**Density, lattice parameter a and density of states near the Fermi level, crystals with the rock-salt structure that contain silicon**

Density, lattice parameter a and density of states near the Fermi level of 7 crystals with the rock-salt structure that contain silicon, from PBEsol calculations in SIESTA 5.4.2.

```
crystal,density (g/cm³),a (Å),DOS within 0.2 eV of the Fermi level (states/eV per atom)
TiSi,3.9,5.0438,0.300
SiC,4.0,4.0508,0.154
ZrSi,5.2,5.3474,0.244
InSi,5.4,5.5870,0.483
SiSn,5.5,5.6206,0.524
SiSb,5.6,5.6180,0.424
CoSi,5.8,4.6300,0.755
```

Density of states near the Fermi level ranges from 0.154 states/eV per atom for SiC to 0.755 states/eV per atom for CoSi. Crystals with a higher density mostly have a higher density of states near the Fermi level. SiC and TiSi go against this. SiC has the higher density (4.0 g/cm³ against 3.9 g/cm³) but a lower density of states near the Fermi level (0.154 states/eV per atom against 0.300 states/eV per atom).